**Point defects in crystals that contain sodium: maximum gap near the Fermi level, distance to the site's neighbours and change in volume per atom**

We calculated the maximum gap near the Fermi level, distance to the site's neighbours and change in volume per atom of 7 point defects in crystals that contain sodium. The method was PBE, and the program was VASP.

| crystal | crystal structure | defect | max. gap near the Fermi level (eV) | mean distance to neighbours (Å) | change in volume (%) |
|---|---|---|---|---|---|
| NaLiNb2O6 | R3 | Ti-doped, cell of 40 atoms | 3.02 | 1.865 | -0.3 |
| KNaSe | half-Heusler | 25% Sr | 1.54 | 3.013 | 3.3 |
| Na2TaNbO6 | R3 | Zn-doped, cell of 30 atoms | 2.56 | 2.379 | -1.9 |
| NaLiTa2O6 | R3 | Pb-doped, cell of 40 atoms | 2.74 | 2.604 | 3.1 |
| NaS | P-62m | 8.33% Br | 0.63 | 2.898 | 1.0 |
| RbNaH2 | P4/mmm | Cs-doped, cell of 32 atoms | 1.92 | 2.899 | 2.3 |
| Na6BrCl5 | Cmmm | Pb-doped, cell of 24 atoms | 3.53 | 3.134 | 5.3 |

Within this set, the maximum gap near the Fermi level does not follow the change in volume per atom in any evident way. The maximum gap near the Fermi level of Pb-doped Na6BrCl5 is the largest in this set, at 3.53 eV. At the other end, NaS with 8.33% Br has a maximum gap near the Fermi level of 0.63 eV.